**Crystals of space group Pm that contain selenium with their computed formation energy, mean nearest-neighbour distance and density**

Listed are 11 crystals of space group Pm that contain selenium together with their formation energy, mean nearest-neighbour distance and density. The numbers come from calculations with PBE+D3(BJ), run in VASP 6.6.1. Keep in mind that the mean atomic mass is simply worked out from the formula and is not an output of the calculations. Not every crystal here has been made, and these calculations cannot tell which ones can be. Some exist only on paper.

| crystal | formation energy (eV/atom) | mean atomic mass (u) | mean nearest-neighbour distance (Å) | density (g/cm³) |
|---|---|---|---|---|
| InBiSbAsTe5Se | -0.1713 | 124 | 2.92 | 6.937 |
| Sb2As2Te5Se | -0.0692 | 111 | 2.85 | 6.490 |
| ZrSn3Te2Se6 | -0.5006 | 98 | 2.75 | 6.059 |
| Sn4TeSe5S2 | -0.3554 | 88 | 2.70 | 5.748 |
| W3MoTe6Se2 | -0.2208 | 131 | 2.65 | 9.162 |
| HfTiTe2Se2 | -0.9820 | 107 | 2.65 | 7.160 |
| NbW3Te4Se4 | -0.3634 | 123 | 2.61 | 9.110 |
| Ta2W2Se7S | -0.7119 | 110 | 2.53 | 8.958 |
| ZrTaW2Se6S2 | -0.7985 | 98 | 2.51 | 7.915 |
| Nb2Pt2Se7S | -0.5507 | 97 | 2.50 | 7.906 |
| Re2W2SeS7 | -0.6273 | 87 | 2.40 | 8.237 |

The highest formation energy in the table belongs to Sb2As2Te5Se, at -0.0692 eV/atom. At the other end, HfTiTe2Se2 has the lowest formation energy, at -0.9820 eV/atom. The formation energy mostly follows the mean nearest-neighbour distance. Crystals whose mean nearest-neighbour distance is larger generally show a higher formation energy. HfTiTe2Se2 runs against this trend. Its mean nearest-neighbour distance is larger than that of Nb2Pt2Se7S (2.65 Å against 2.50 Å), yet its formation energy is lower (-0.9820 eV/atom against -0.5507 eV/atom). Among these crystals, 7 contain tellurium. Their mean formation energy is -0.3804 eV/atom, while the rest have a mean formation energy of -0.6721 eV/atom.